**Computed mean nearest-neighbour distance and surface energy, films that contain oxygen**

Below are mean nearest-neighbour distance and surface energy for 17 films that contain oxygen. All values come from SevenNet-0+D3(BJ) calculations run in SevenNet 0.13.0.

| crystal | crystal structure | film | mean nearest-neighbour distance (Å) | surface energy (J/m²) |
|---|---|---|---|---|
| NaYSO(11-20) | P3m1 | 8.5 Å | 2.20 | 0.5 |
| YNbO4(100) | P2_1 | 15.3 Å | 2.03 | 1.2 |
| LiAlO2(11-20) | R-3m | 5.6 Å | 1.86 | 2.3 |
| NaRhO2(11-20) | R-3m | 7.8 Å | 2.11 | 1.5 |
| LaTaSi2O8(100) | I-4m2 | 6.9 Å | 1.73 | 0.7 |
| Ga2CuAgO4(11-20) | P-6m2 | 4.5 Å | 1.88 | 1.2 |
| HfO2(010) | P2_1/c | 5.2 Å | 1.98 | 2.7 |
| In2O3(0001) | R-3c | 14.5 Å | 2.11 | 1.3 |
| AlGaO3(11-20) | R3c | 9.8 Å | 1.86 | 1.9 |
| ZrO2(001) | I4_1/amd | 10.8 Å | 2.09 | 1.3 |
| Ta2O5(010) | Cmmm | 6.6 Å | 1.94 | 0.8 |
| Au2O3(010) | Fdd2 | 6.4 Å | 1.99 | 1.0 |
| ZnGaTlO4(11-20) | R3m | 8.5 Å | 1.98 | 1.0 |
| Mg2ZnO3(001) | Immm | 18.2 Å | 2.08 | 2.5 |
| La2SeO2(11-20) | P-3m1 | 6.1 Å | 2.45 | 1.0 |
| MgZnO2(11-20) | P3m1 | 8.2 Å | 1.94 | 1.5 |
| TiO2(001) | I4_1/amd | 7.1 Å | 1.94 | 1.3 |

Mean nearest-neighbour distance and surface energy do not appear to be linked in any clear way here. The mean nearest-neighbour distance hardly separates ZrO2(001) (2.09 Å) from Mg2ZnO3(001) (2.08 Å), while the surface energy does, with 1.3 J/m² against 2.5 J/m².